# Calculated density, band gap and volume per atom of crystals of space group R3m

The table below lists the density, band gap and volume per atom of 14 crystals of space group R3m, all of which were calculated with r2SCAN+D3(BJ)-ATM in the unnamed plane-wave code.

\begin{tabular}{lrrr}
\hline
crystal & density (g/cm³) & band gap (eV) & volume per atom (Å³) \\
\hline
Al2GaIn2Sb5 & 5.1 & 0.28 & 31.18 \\
ZnAlSbSe & 4.7 & 0.60 & 25.90 \\
ZnGaSbS & 5.0 & 0.24 & 24.12 \\
Al4GaSbAs4 & 4.2 & 0.76 & 23.76 \\
Al2InBP4 & 3.2 & 0.53 & 19.41 \\
HfTi2Ta2Si5 & 7.6 & 0.00 & 16.96 \\
CuHClF & 2.9 & 1.47 & 16.90 \\
KBrO3 & 3.4 & 4.12 & 16.53 \\
ZnCdO2 & 6.3 & 0.37 & 13.78 \\
KNaNb2O6 & 4.5 & 2.73 & 12.64 \\
YSc2In2N5 & 6.4 & 1.59 & 12.42 \\
NaNbO3 & 4.4 & 2.83 & 12.37 \\
ZnAlInO4 & 5.8 & 2.43 & 11.11 \\
Mg3ZnSiSnO8 & 4.7 & 3.05 & 10.37 \\
\hline
\end{tabular}

Crystals with a larger volume per atom tend to have a smaller band gap, although the trend is not strict. An exception to the trend appears when ZnAlSbSe is compared with HfTi2Ta2Si5. The volume per atom of ZnAlSbSe, 25.90 Å³, is larger than that of HfTi2Ta2Si5, 16.96 Å³, and still its band gap is larger, 0.60 eV against 0.00 eV.

For the 4 crystals that contain antimony, the mean volume per atom is 26.24 Å³, and for all other crystals in the table it is 14.25 Å³. Within the table, Al2GaIn2Sb5 has the largest volume per atom, at 31.18 Å³, while Mg3ZnSiSnO8 has the smallest, at 10.37 Å³.